# Maximum zone-centre phonon frequency without LO shift, density, minimum optical phonon frequency and lattice parameter a in a set of crystals of the Cu3Au type

Here we look at 8 crystals of the Cu3Au type. Their maximum zone-centre phonon frequency without LO shift, density, minimum optical phonon frequency and lattice parameter a were calculated with PET-OMat-S in UPET 0.3.1 and are given in the table.

| crystal | max. phonon at Γ, no LO shift (cm⁻¹) | density (g/cm³) | min. optical phonon at Γ (cm⁻¹) | a (Å) |
|---|---|---|---|---|
| MnBe3 | 580.27 | 4.0 | 448.5 | 3.253 |
| TiNi3 | 270.75 | 8.0 | 199.6 | 3.600 |
| NbIr3 | 159.77 | 18.3 | 128.5 | 3.929 |
| TiPd3 | 205.03 | 10.1 | 127.2 | 3.923 |
| Fe3Ag | 252.13 | 8.5 | 123.1 | 3.771 |
| Ta3Ag | 176.58 | 15.0 | 113.6 | 4.159 |
| TiPt3 | 168.24 | 17.1 | 101.0 | 3.945 |
| La3Sn | 98.06 | 6.9 | 70.5 | 5.042 |

Crystals with a larger lattice parameter a mostly have a lower minimum optical phonon frequency. Not every pair fits. NbIr3 has a lattice parameter a of 3.929 Å and Fe3Ag one of 3.771 Å, so the lattice parameter a of NbIr3 is larger, but the minimum optical phonon frequency of NbIr3 is higher: 128.5 cm⁻¹, compared with 123.1 cm⁻¹ for Fe3Ag. The highest minimum optical phonon frequency belongs to MnBe3 (448.5 cm⁻¹). The lowest minimum optical phonon frequency belongs to La3Sn (70.5 cm⁻¹). The series TiNi3 199.6 cm⁻¹, TiPd3 127.2 cm⁻¹, TiPt3 101.0 cm⁻¹ swaps one element for the next one down its group, and each step lowers the minimum optical phonon frequency.